Table of lattice parameter a and basal-plane phonon-limited electron mobility at 300 K for crystals of space group R3m

Here the calculated lattice parameter a and basal-plane phonon-limited electron mobility at 300 K are shown for 18 crystals of space group R3m. The values come from PBEsol calculations carried out in Quantum ESPRESSO 7.5. Mobilities combine HSE06 bands (VASP) with GGA electron–phonon couplings (Quantum ESPRESSO).

\begin{tabular}{lrr}
\hline
crystal & a (Å) & basal-plane phonon-limited electron mobility at 300 K (cm²/(V s)) \\
\hline
MgCdSeS & 4.1536 & 289 \\
MgCdS2 & 4.0656 & 274 \\
ZnBeTeSe & 3.9765 & 827 \\
CdZnS2 & 3.9388 & 394 \\
ZnBeSe2 & 3.8060 & 162 \\
AlBAs2 & 3.6724 & 353 \\
AlBP2 & 3.5046 & 393 \\
ScInN2 & 3.4869 & 826 \\
GaInN2 & 3.3520 & 2488 \\
YScIn2N4 & 3.3092 & 211 \\
ScGaN2 & 3.3031 & 896 \\
ScAlN2 & 3.2489 & 26 \\
MgZnO2 & 3.2308 & 197 \\
Al2GaInN4 & 3.2163 & 755 \\
TiSiC2 & 3.1688 & 67 \\
ScAlIn2N4 & 3.1593 & 337 \\
GaAlN2 & 3.1404 & 1286 \\
AlBN2 & 2.8461 & 219 \\
\hline
\end{tabular}

- There is no clear connection here between the basal-plane phonon-limited electron mobility at 300 K and the lattice parameter a.
- If only the 4 crystals that contain gallium are considered, the mean basal-plane phonon-limited electron mobility at 300 K is 1356 cm²/(V s). The remaining crystals give a mean of 327 cm²/(V s).
- In the series ScAlN2 26 cm²/(V s), ScGaN2 896 cm²/(V s), ScInN2 826 cm²/(V s), only one element changes, moving down a group of the periodic table, but the basal-plane phonon-limited electron mobility at 300 K neither rises nor falls all the way.
- The highest basal-plane phonon-limited electron mobility at 300 K in the table belongs to GaInN2 (2488 cm²/(V s)), and the lowest to ScAlN2 (26 cm²/(V s)).